**Calculated values of elastic constant C11, elastic constant C44 and Debye temperature across crystals that contain oxygen**

Using r2SCAN+rVV10 as implemented in the unnamed plane-wave code, we computed the elastic constant C11, elastic constant C44 and Debye temperature of 15 crystals that contain oxygen. The table below summarizes these values. It should be kept in mind that the calculations say nothing about whether each of these crystals can actually be made, and some are known only on paper.

| crystal | structure | C11 (GPa) | C44 (GPa) | elastic Debye temperature (K) |
|---|---|---|---|---|
| MgCoO3 | R-3 | 351.7 | 93 | 714.26 |
| CsAuO | I4/mmm | 50.8 | 6 | 139.01 |
| Ca4Sb2O | I4/mmm | 115.8 | 32 | 348.69 |
| MnNiO3 | R-3 | 393.9 | 115 | 700.93 |
| Ca4Bi2O | I4/mmm | 106.1 | 28 | 282.01 |
| La2MnCdO6 | R-3 | 254.5 | 33 | 355.77 |
| HfTiPb2O6 | P4mm | 278.4 | 40 | 351.06 |
| AlInCu2O4 | P-3m1 | 216.1 | 26 | 438.28 |
| ZrTiPb2O6 | P4mm | 263.3 | 38 | 358.70 |
| AlInO3 | cubic perovskite | 334.9 | 116 | 629.83 |
| CsAgO | I4/mmm | 43.0 | 6 | 150.96 |
| SrSb2O6 | P-31m | 245.7 | 45 | 418.76 |
| Ba2TiPbO6 | Fm-3m | 280.3 | 92 | 484.50 |
| GaBO3 | R-3c | 467.4 | 97 | 793.19 |
| Lu2Hf2O7 | Fd-3m | 348.9 | 96 | 463.57 |

Among these crystals, GaBO3 has the highest Debye temperature at 793.19 K, while CsAuO has the lowest at 139.01 K. The Debye temperature and the elastic constant C11 largely move together, so a higher Debye temperature mostly comes with a higher elastic constant C11. The trend does not hold for AlInCu2O4 and HfTiPb2O6. Although the Debye temperature of AlInCu2O4, 438.28 K, is higher than that of HfTiPb2O6, 351.06 K, its elastic constant C11 is lower, at 216.1 GPa against 278.4 GPa.